I ran PBEsol calculations in VASP 6.6.1 for 9 crystals that contain aluminium. The table gives their elastic constant C11 and elastic constant C12. The mean atomic mass was not calculated. It is read off from the formula of each crystal.

\begin{tabular}{lrrrr}
\hline
crystal & structure & mean atomic mass (u) & C11 (GPa) & C12 (GPa) \\
\hline
AlCuO2 & P6\_3/mmc & 30.6 & 301.08 & 77 \\
Y2AlGaO6 & R3 & 37.1 & 347.07 & 164 \\
ScAlCu2 & Heusler & 49.8 & 162.97 & 96 \\
Al2CuRh & Heusler & 55.1 & 197.49 & 157 \\
Al4SbAs3 & P-43m & 56.8 & 99.22 & 50 \\
TiAlCoAg & P4mm & 60.4 & 195.74 & 117 \\
AlCu2Ag & P-3m1 & 65.5 & 181.02 & 109 \\
LaAlGe & I4\_1md & 79.5 & 114.95 & 55 \\
Al2Au & CdI2 type & 83.6 & 119.37 & 71 \\
\hline
\end{tabular}

The elastic constant C12 ranges from 50 GPa for Al4SbAs3 to 164 GPa for Y2AlGaO6. Crystals with a higher elastic constant C11 mostly have a higher elastic constant C12 as well. It is a tendency, not a strict rule. AlCuO2 is one case that doesn't fit. Its elastic constant C11 of 301.08 GPa is higher than the 195.74 GPa of TiAlCoAg. Its elastic constant C12 of 77 GPa is lower than the 117 GPa of TiAlCoAg.